**Calculated surface energy and work function for films that contain nitrogen**

All values in the table come from LDA calculations in VASP 6.6.1, and they cover the surface energy and work function of 20 films that contain nitrogen.

\begin{tabular}{lrrrr}
\hline
crystal & crystal structure & film & surface energy (J/m²) & work function (eV) \\
\hline
HfTi2N2O(110) & I4mm & 8.6 Å & 1.51 & 2.7 \\
ZrTi4N5(110) & I4/mmm & 8.5 Å & 1.59 & 2.9 \\
Zr6CN5(100) & C2/m & 14.5 Å & 2.93 & 3.0 \\
Sc2VN3(10-10) & P-3m1 & 10.5 Å & 2.86 & 3.2 \\
LaNiBN(100) & P4/nmm & 5.6 Å & 1.92 & 3.2 \\
TiN(001) & rock salt & 14.6 Å & 1.71 & 3.2 \\
Y2Sc2InN5(100) & C2/m & 9.4 Å & 3.07 & 3.3 \\
YSc5N6(100) & C2/m & 4.8 Å & 3.45 & 3.5 \\
Ti3NbN4(11-20) & R-3m & 7.4 Å & 3.13 & 3.6 \\
HfNbCN(11-20) & R3m & 6.3 Å & 3.42 & 3.9 \\
NbAlN2(11-20) & P-3m1 & 7.2 Å & 2.92 & 4.0 \\
ZrMoCN(11-20) & P3m1 & 9.0 Å & 2.93 & 4.0 \\
HfMoCN(11-20) & P3m1 & 4.4 Å & 3.15 & 4.1 \\
HfNbN2(11-20) & P-3m1 & 7.5 Å & 3.03 & 4.2 \\
TaNbN2(100) & Imm2 & 4.4 Å & 3.54 & 4.2 \\
NbN(11-20) & WC type & 11.7 Å & 3.39 & 4.3 \\
WMoN2(11-20) & P3m1 & 7.2 Å & 1.73 & 4.5 \\
MoN(11-20) & P6\_3/mmc & 7.1 Å & 2.91 & 4.5 \\
WN(10-10) & wurtzite & 10.0 Å & 1.58 & 5.1 \\
Os2P2NCl(010) & Pc & 11.2 Å & 0.61 & 5.4 \\
\hline
\end{tabular}

In terms of work function, the range runs from 2.7 eV for HfTi2N2O(110) up to 5.4 eV for Os2P2NCl(010). I can't see any clear relation between the work function and the surface energy in this table. The 4 crystals that contain titanium have a mean work function of 3.1 eV, and the others one of 4.0 eV.